### Table of density, mean nearest-neighbour distance and density of states near the Fermi level for crystals of three elements

We calculate the density, mean nearest-neighbour distance and density of states near the Fermi level of 10 crystals of three elements with PBEsol, using VASP 6.6.1, and collect the results below.

```
crystal,structure,density (g/cm³),mean nearest-neighbour distance (Å),DOS within 0.2 eV of the Fermi level (states/eV per atom)
ZnCuH2,P4/mmm,6.5,1.91,0.24
Mn3InO6,R3,5.9,1.99,0.32
TaW3N4,Pmm2,16.0,2.19,0.43
AlCu2Au,F-43m,10.7,2.60,0.26
HfRuN2,P-3m1,11.9,2.14,0.40
NdRh2Si2,I4/mmm,8.1,2.54,0.47
Sc3AlPb,Pm-3m,4.7,2.74,0.46
MnMoH,P3m1,9.1,1.91,0.74
TaNbC,P3m1,11.5,2.18,0.30
In2Ni3Se2,R-3m,8.0,2.41,0.53
```

The density ranges from 4.7 g/cm³ for Sc3AlPb up to 16.0 g/cm³ for TaW3N4. Across the table, the mean nearest-neighbour distance and the density vary without a clear connection.